The table holds calculated density of states near the Fermi level and work function. It covers 12 films that contain palladium. The method is r2SCAN, and the program is GPAW 26.7.0. Before these calculations, all structures had been relaxed with PBE.

| crystal | crystal structure | film | DOS within 0.2 eV of the Fermi level (states/eV per atom) | work function (eV) |
|---|---|---|---|---|
| Ta2Al3Pd3(100) | – | 8 Å, Pd at the surface | 0.761 | 4.5 |
| LaPd2Ge2(100) | I4/mmm | 4.4 Å | 0.757 | 4.1 |
| PdGe(001) | Pnma | 9.5 Å | 0.498 | 4.6 |
| LaPd2As2(100) | I4/mmm | 4.3 Å | 0.497 | 4.6 |
| PdPtSiGe(100) | Pmn2_1 | 7.2 Å | 0.420 | 4.7 |
| Pd2SiGe(100) | Pmn2_1 | 3.5 Å | 0.399 | 4.9 |
| Au2Pd(001) | I4/mmm | 17.8 Å | 0.397 | 5.2 |
| PdSe2(001) | Pa-3 | 9.4 Å | 0.390 | 5.0 |
| Cu3Pd2(111) | – | 10 Å, Pd at the surface | 0.379 | 5.2 |
| PdPtSi2(010) | – | 7 Å, Pd at the surface | 0.370 | 4.8 |
| AlPd(110) | CsCl type | 10.9 Å | 0.345 | 4.9 |
| Pd3Te4I2(10-10) | – | 11 Å, I at the surface | 0.265 | 5.3 |

The density of states near the Fermi level ranges from 0.265 states/eV per atom for Pd3Te4I2(10-10) to 0.761 states/eV per atom for Ta2Al3Pd3(100). A higher density of states near the Fermi level tends to go with a smaller work function. Au2Pd(001) and PdPtSi2(010) run against this tendency. The density of states near the Fermi level of Au2Pd(001) is higher, at 0.397 states/eV per atom against 0.370 states/eV per atom. Yet its work function is larger, at 5.2 eV against 4.8 eV.